Here we give calculated change in volume per atom and distance to the site's neighbours for 7 indium-doped crystals. All values come from GFN1-xTB runs in tblite 0.8.0.

| crystal | crystal structure | defect | change in volume (%) | mean distance to neighbours (Å) |
|---|---|---|---|---|
| Si5SnC6 | P3m1 | In-doped, cell of 48 atoms | 0.387 | 2.17 |
| WMoS4 | P-6m2 | In-doped, −3% biaxial strain in the (0001) plane, cell of 24 atoms | -1.194 | 2.49 |
| SiC | Imm2 | In-doped, cell of 30 atoms | 1.479 | 2.50 |
| TiS2 | I4_1/amd | In-doped, cell of 24 atoms | -7.922 | 2.55 |
| Al2GaP3 | Cm | In-doped, cell of 24 atoms | 1.632 | 2.62 |
| Al2AsP | P3m1 | In-doped, cell of 36 atoms | 1.165 | 2.66 |
| GaAs | Pa-3 | In-doped, cell of 32 atoms | -0.613 | 2.69 |

In this table, change in volume per atom and distance to the site's neighbours show no clear relation.